A table of ionisation energy and band gap for films that contain oxygen

The table below lists the ionisation energy and band gap of 10 films that contain oxygen, and every value in it was calculated with HSE06 in the unnamed plane-wave code. The structures used here were not relaxed with the same method but had been relaxed beforehand with r2SCAN.

```
crystal           crystal structure    film  ionisation energy (eV)  band gap (eV)
Nb2Cu3O8(010)                   P-1  14.4 Å                     2.8          0.541
BaSrCa2Sb2O(100)               I4mm   9.6 Å                     2.7          0.670
AuO(001)                       C2/c   5.1 Å                     6.5          0.767
LiNbO2(11-20)              P6_3/mmc   7.2 Å                     3.3          1.007
ScInCu2O4(11-20)              P-3m1   8.1 Å                     4.9          1.718
NaCoO2(11-20)                  R-3m   5.8 Å                     4.9          2.637
ZrTiO4(100)                    Pmma   9.7 Å                     7.4          3.791
KLaTiO4(100)                 P4/nmm   9.5 Å                     5.3          4.185
LaAlO3(11-20)                  R-3c  10.7 Å                     7.2          5.195
ZrO2(101)                  P4_2/nmc  14.7 Å                     7.8          5.280
```

- If we sort the table by ionisation energy, ZrO2(101) comes out on top with 7.8 eV, and BaSrCa2Sb2O(100) sits at the bottom with 2.7 eV.
- As a rule of thumb for this table, a larger band gap mostly comes with a higher ionisation energy, even if not every pair of crystals follows it.
- We should not expect the rule to hold for every pair. For NaCoO2(11-20) and AuO(001), the band gap values are 2.637 eV and 0.767 eV, so NaCoO2(11-20) has the larger one, but the ionisation energy values are 4.9 eV and 6.5 eV, and the ionisation energy of NaCoO2(11-20) is lower.